# Point defects in crystals that contain tellurium: change in volume per atom and distance to the site's neighbours

The table we put together listed the change in volume per atom and distance to the site's neighbours of 8 point defects in crystals that contain tellurium, all calculated with rev-vdW-DF2 in Quantum ESPRESSO.

```
crystal,crystal structure,defect,change in volume (%),mean distance to neighbours (Å)
SnSb2Te4,R-3m,25% P,-10.259,2.73
Ge2As2Te5,P-3m1,"Sb-doped, cell of 36 atoms",-1.490,2.89
HfTeSe,P-6m2,12.5% Ta,-1.399,2.82
Ge2Sb2Te5,P-3m1,"Cl-doped, cell of 36 atoms",-0.475,3.03
TiMoTe2Se2,P3m1,"As-doped, cell of 24 atoms",-0.410,2.50
TiWTe2Se2,P-6m2,"I-doped, cell of 24 atoms",-0.215,2.75
WMoTe2Se2,Pm,"Ta-doped, cell of 24 atoms",0.199,2.68
ScGe2SbTe5,P3m1,20% Bi,1.117,2.96
```

Looking down the change in volume per atom column, ScGe2SbTe5 with 20% Bi came out on top with 1.117 %, while SnSb2Te4 with 25% P was at the other end with -10.259 %. Knowing the change in volume per atom of a crystal in this set told us little about its distance to the site's neighbours.